The following table holds the longitudinal speed of sound, effective electron mass and Debye temperature of 7 crystals of three elements. Each value was obtained from a PBEsol calculation in GPAW 26.7.0.

| crystal | longitudinal speed of sound (km/s) | electron mass (mₑ) | elastic Debye temperature (K) |
|---|---|---|---|
| Na2CdSe2 (Ibam) | 3.01 | 0.17 | 172 |
| KNaTe (P4/nmm) | 3.18 | 0.22 | 183 |
| AlAsO4 (I-4) | 4.02 | 0.58 | 321 |
| TiOsTe (half-Heusler) | 4.95 | 0.20 | 310 |
| YAlO3 (P3m1) | 5.67 | 0.38 | 405 |
| MgTiS3 (R-3) | 6.47 | 1.03 | 425 |
| Al2InF9 (P-3m1) | 7.43 | 0.60 | 558 |

Of all crystals in the table, MgTiS3 has the largest effective electron mass, at 1.03 mₑ. The smallest effective electron mass belongs to Na2CdSe2, at 0.17 mₑ. Where the Debye temperature is higher, the effective electron mass is usually larger too. Compare TiOsTe with KNaTe. The Debye temperature is 310 K for TiOsTe and 183 K for KNaTe. The effective electron mass, however, is 0.20 mₑ for TiOsTe and 0.22 mₑ for KNaTe, so it is smaller for TiOsTe.